## Crystals of space group Imm2: Poisson's ratio, Debye temperature, volume per atom and longitudinal speed of sound

We start from a table of 10 crystals of space group Imm2. For each one it gives the Poisson's ratio, Debye temperature, volume per atom and longitudinal speed of sound, as calculated with PET-OMAD-S+D3(BJ) in UPET 0.3.1.

```
crystal      Poisson's ratio  elastic Debye temperature (K)  volume per atom (Å³)  longitudinal speed of sound (km/s)
GaIn2Sb3               0.301                          201.9                 31.29                                 3.6
GaIn2Sb2As             0.315                          209.0                 29.22                                 3.7
Mg5Te2Se2S             0.388                          199.9                 27.02                                 4.2
In5As2P3               0.308                          262.9                 25.71                                 4.4
ZnCd2Se3               0.363                          200.3                 25.24                                 3.8
Al2In3As5              0.312                          264.0                 25.14                                 4.4
Zn3Te2Se               0.316                          232.7                 25.10                                 3.9
Ga5As3P2               0.273                          339.0                 20.96                                 5.0
GaB2Sb2As              0.244                          383.5                 18.66                                 5.3
Al4B4SbAsP6            0.285                          517.8                 16.29                                 7.2
```

Here the volume per atom and the longitudinal speed of sound tend to move in opposite directions. Check In5As2P3 and Zn3Te2Se for yourself. In5As2P3 has the larger volume per atom (25.71 Å³, against 25.10 Å³ for Zn3Te2Se), yet its longitudinal speed of sound (4.4 km/s) is higher than that of Zn3Te2Se (3.9 km/s). Of the crystals in the table, 3 contain phosphorus. Their mean longitudinal speed of sound is 5.5 km/s, compared with 4.1 km/s for all the others.